Listed here are 17 point defects in crystals that contain arsenic together with their outward shift of the neighbours, maximum shift of a host atom and defect formation energy, each value having been calculated at the SevenNet-0 level in SevenNet 0.13.0.

| crystal | crystal structure | defect | mean outward shift of neighbours (Å) | max. shift of a host atom (Å) | defect formation energy (eV) |
|---|---|---|---|---|---|
| In4SbAs2P | Pmm2 | Sb vacancy, cell of 31 atoms | -0.5 | 0.624 | 1.287 |
| Al8GaInAs10 | Cm | As vacancy (site 8 of 10), cell of 39 atoms | -0.4 | 0.616 | 3.315 |
| Cd3As2 | P4_2/nmc | Cd vacancy (site 1 of 3), cell of 39 atoms | -0.1 | 0.552 | 0.631 |
| GaB6As | C2 | B vacancy (site 12 of 12), cell of 31 atoms | -0.1 | 0.396 | 2.144 |
| Al2InSb2As | I-4m2 | Sb-on-Al antisite, cell of 30 atoms | 0.2 | 0.346 | 1.063 |
| Ga3AlAs4 | Amm2 | Ga vacancy (site 1 of 2), cell of 31 atoms | -0.3 | 0.292 | 2.085 |
| Al2SbAs | R3m | Sb-on-Al antisite (next to 3 As and 1 Sb), cell of 28 atoms | 0.2 | 0.285 | 1.236 |
| Al7GaAs8 | C2/m | Al vacancy (site 4 of 4), cell of 31 atoms | 0.1 | 0.266 | 0.506 |
| Ga2In3As5 | Cm | Ga-on-In antisite (site 3 of 3), cell of 30 atoms | -0.1 | 0.141 | -0.207 |
| In4Sb3As | P-43m | As-on-Sb antisite, cell of 32 atoms | -0.1 | 0.130 | -0.190 |
| B3AsP2 | I-4m2 | B vacancy (next to 2 As and 2 P), cell of 29 atoms | 0.0 | 0.114 | 1.125 |
| SrPd2As2 | I4/mmm | Pd vacancy, cell of 24 atoms | 0.0 | 0.089 | 0.742 |
| Al5Ga2As5P2 | R3m | As-on-P antisite (site 1 of 2), cell of 42 atoms | 0.1 | 0.087 | 0.245 |
| AlAs | zinc blende | Al-on-As antisite, cell of 32 atoms | 0.1 | 0.081 | 1.288 |
| In3AsP2 | I-4m2 | P-on-As antisite, cell of 30 atoms | -0.1 | 0.067 | 0.013 |
| AlInAsP | P3m1 | P-on-Al antisite, cell of 36 atoms | 0.0 | 0.051 | 1.671 |
| Nb2AsC | P6_3/mmc | C vacancy, cell of 31 atoms | 0.0 | 0.039 | 1.379 |

Among the crystals in the table, the As vacancy in Al8GaInAs10 has the highest defect formation energy, at 3.315 eV, while the Ga-on-In antisite in Ga2In3As5 has the lowest, at -0.207 eV. The defect formation energy and the maximum shift of a host atom show no evident connection across these crystals. Although the defect formation energy of the Sb vacancy in In4SbAs2P (1.287 eV) is close to that of the Al-on-As antisite in AlAs (1.288 eV), the two differ markedly in maximum shift of a host atom, with 0.624 Å and 0.081 Å.

The energies listed refer to neutral defects and to exchange of atoms with the pure elements.